**Calculated defect formation energy and density of states near the Fermi level of point defects in crystals that contain copper**

This table contains 14 point defects in crystals that contain copper together with their defect formation energy and density of states near the Fermi level, each calculated with PBE as implemented in GPAW.

```
crystal     crystal structure                                                                 defect  defect formation energy (eV)  DOS within 0.4 eV of the Fermi level (states/eV per atom)
TiCu                  WC type                                           Cu vacancy, cell of 35 atoms                           1.1                                                        1.0
TiNiCu                   I4mm                                           Cu vacancy, cell of 26 atoms                           1.3                                                        0.6
NaCuAs               P6_3/mmc                                    Cu-on-Na antisite, cell of 24 atoms                           1.6                                                        0.5
BaGa4Cu3               P4/mmm                             Cu vacancy (5-fold site), cell of 31 atoms                           0.3                                                        0.4
Li2CuS2                 P-4m2   S vacancy, −1.5% biaxial strain in the (001) plane, cell of 29 atoms                           0.7                                                        0.4
Cu2NF                   P-4m2                                            F vacancy, cell of 31 atoms                           3.2                                                        0.4
Al7Cu                    Cmmm           Cu-on-Al antisite (next to 11 Al and 1 Cu), cell of 32 atoms                          −0.3                                                        0.4
CaLaCu4Ge4               C2/m                                      Cu interstitial, cell of 31 atoms                           1.6                                                        0.3
InCu2Ag3                P-6m2                    Cu-on-Ag antisite (next to 12 Ag), cell of 24 atoms                           0.4                                                        0.3
Al3Cu2                  P-3m1                                       C interstitial, cell of 31 atoms                           2.2                                                        0.3
CuIr2S4                spinel                                       C interstitial, cell of 29 atoms                           2.9                                                        0.3
AlCu                  WC type                                       B interstitial, cell of 37 atoms                           1.9                                                        0.3
Al3CuPt                 P-3m1                                      Cu interstitial, cell of 31 atoms                           0.1                                                        0.2
Al5CuWMo                 Cmmm  Cu vacancy, +1.5% biaxial strain in the (110) plane, cell of 31 atoms                           1.5                                                        0.2
```

The defect formation energy ranges from −0.3 eV for the Cu-on-Al antisite in Al7Cu to 3.2 eV for the F vacancy in Cu2NF. The data give no indication of a systematic dependence of the defect formation energy on the density of states near the Fermi level.

The pure elements serve as the reference for exchanged atoms, and all defects are neutral.